The entries in the table are the band gaps of 12 crystals that contain magnesium, computed with revPBE+D3(BJ) in CP2K. The crystal structures used here had been relaxed beforehand with PBE. No calculation enters the mean atomic mass. It follows from the formula of each crystal.

```
crystal     structure  mean atomic mass (u)  band gap (eV)
Mg3Cu3As4       P-43m                 56.32          0.000
CaMgO2           R-3m                 24.10          4.309
CaMgO2           Imma                 24.10          3.597
MgZnIn4O8       F-43m                 48.35          1.503
Mg6ZnO7          R-3m                 23.09          3.328
MgZnCd2Te4         Cm                103.11          1.089
Mg5ZnO6          C2/m                 23.57          3.530
CaMgO2         P4/mmm                 24.10          3.114
SrMgTeO          Cmcm                 63.88          1.764
CaMgO2          Fd-3m                 24.10          4.220
Mg3Cd        P6_3/mmc                 46.33          0.000
Mg7ZnO8          P2/m                 22.72          3.668
```

The mean atomic mass and the band gap run roughly against each other: a higher mean atomic mass usually comes with a smaller band gap. CaMgO2 (R-3m) and Mg6ZnO7 show that the rule can fail. The mean atomic mass is higher for CaMgO2 (R-3m) (24.10 u) than for Mg6ZnO7 (23.09 u), whereas the band gap is larger for CaMgO2 (R-3m) (4.309 eV) than for Mg6ZnO7 (3.328 eV). A further exception is found for SrMgTeO and Mg3Cd. The mean atomic mass of SrMgTeO is higher (63.88 u against 46.33 u), yet its band gap is larger (1.764 eV against 0.000 eV). The 9 crystals that contain oxygen have a mean band gap of 3.226 eV, compared with 0.363 eV for the rest.